## Point defects in crystals that contain sulfur with their computed defect formation energy, gap between filled and empty levels, maximum shift of a host atom and outward shift of the neighbours

We calculated the defect formation energy, gap between filled and empty levels, maximum shift of a host atom and outward shift of the neighbours for 7 point defects in crystals that contain sulfur using PBEsol in the unnamed plane-wave code, and the results are gathered in the table.

| crystal | crystal structure | defect | defect formation energy (eV) | gap between filled and empty levels (eV) | max. shift of a host atom (Å) | mean outward shift of neighbours (Å) |
|---|---|---|---|---|---|---|
| WSeS | – | W vacancy, sheet, cell of 35 atoms | 6.213 | 0.143 | 0.09 | 0.008 |
| ScInCS | P3m1 | In vacancy, cell of 35 atoms | 3.975 | 0.000 | 1.11 | 1.069 |
| Zn2SeS | R3m | Zn vacancy (next to 1 S and 3 Se), cell of 27 atoms | 3.297 | 0.000 | 0.22 | −0.177 |
| Zn5Te3S2 | R3m | Zn-on-Te antisite (site 3 of 3), cell of 30 atoms | 3.087 | 0.368 | 0.81 | −0.169 |
| Zn2Cd3Te3S2 | R3m | S vacancy (next to 3 Cd and 1 Zn), cell of 29 atoms | 3.025 | 0.437 | 0.76 | −0.220 |
| ZnCd3SeS3 | Ima2 | S vacancy (site 2 of 2), cell of 31 atoms | 2.772 | 1.345 | 0.71 | −0.197 |
| Sn2SeS3 | – | Se-on-S antisite (site 1 of 3), sheet, cell of 36 atoms | 0.166 | 0.866 | 0.03 | 0.006 |

Crystals with a larger gap between filled and empty levels tend to have a lower defect formation energy, though the trend has exceptions. Compare the W vacancy in WSeS with the Zn vacancy in Zn2SeS. The gap between filled and empty levels is 0.143 eV for the W vacancy in WSeS and 0.000 eV for the Zn vacancy in Zn2SeS, so the W vacancy in WSeS has the larger gap between filled and empty levels. Even so, its defect formation energy is higher: 6.213 eV against 3.297 eV.

All defects here carry no charge. Their energies refer to atoms exchanged with the pure elements.